## Point defects in crystals that contain niobium: calculated density of states near the Fermi level, change in volume per atom and distance to the site's neighbours

For 11 point defects in crystals that contain niobium, the table shows the density of states near the Fermi level, change in volume per atom and distance to the site's neighbours. These were obtained from PBEsol calculations in VASP 6.6.1.

```
crystal,crystal structure,defect,DOS within 0.4 eV of the Fermi level (states/eV per atom),change in volume (%),mean distance to neighbours (Å)
TaNb4N5,Amm2,10% C,0.26,0.450,2.2185
Ta3Nb5N8,Pm,20% Pb,0.26,5.889,2.4340
Ti2Ta2NbC5,R3m,25% Hf,0.28,1.096,2.2605
Nb4AsP3,C2,8.33% O,0.29,-1.530,2.4595
Ta3NbC3,R3m,"N-doped, cell of 28 atoms",0.32,-0.364,2.1926
TaNbAl6,C2/m,"Fe-doped, cell of 24 atoms",0.33,-0.489,2.7834
TaNb2N3,P2_1/m,8.33% F,0.41,1.856,2.3758
TaNbSi2,Pmm2,6.25% As,0.44,0.477,2.8842
Ti2NbWO8,Pm,12.5% F,0.50,2.164,2.1483
Nb2SnC,P6_3/mmc,"O-doped, cell of 32 atoms",0.50,-0.124,2.1996
NbRh3,Cu3Au type,4.17% Pd,0.64,0.207,2.7332
```

In this table, the density of states near the Fermi level and the change in volume per atom show no clear relation. Among the crystals, 7 contain tantalum. Their mean density of states near the Fermi level is 0.33 states/eV per atom, against 0.48 states/eV per atom for the rest.